The table lists ionisation energy and electron affinity for 10 sheets that contain selenium. All values were calculated with HSE06 in VASP. Structure relaxation was done separately, with PBE+D3(BJ).

| crystal | form | ionisation energy (eV) | electron affinity (eV) |
|---|---|---|---|
| GeSn2Se6 | 3 layers | 6.30 | 5.3 |
| Sb2TeSe2 | single layer | 5.75 | 4.5 |
| MoSe2 | turned 180°, Se over Se | 5.73 | 3.7 |
| BiSbSe3 | single layer | 6.11 | 4.7 |
| Bi2Se3 | turned 180°, Se over Se | 6.08 | 4.9 |
| LiHf2CuSe5 | single layer | 5.17 | 4.0 |
| Sb2Te2Se | 3 layers | 4.83 | 4.4 |
| HfSe2 | single layer | 5.99 | 4.8 |
| HfSnSe2S2 | single layer | 6.27 | 6.2 |
| GaSe | 4 layers | 5.66 | 3.7 |

- GeSn2Se6 has the highest ionisation energy in the table, at 6.30 eV. Sb2Te2Se has the lowest ionisation energy, at 4.83 eV.
- Crystals with a larger electron affinity mostly have a higher ionisation energy as well. The trend is not strict.
- One exception is Sb2Te2Se compared with MoSe2. The electron affinity of Sb2Te2Se is larger (4.4 eV against 3.7 eV). Its ionisation energy, 4.83 eV, is still lower than the 5.73 eV of MoSe2.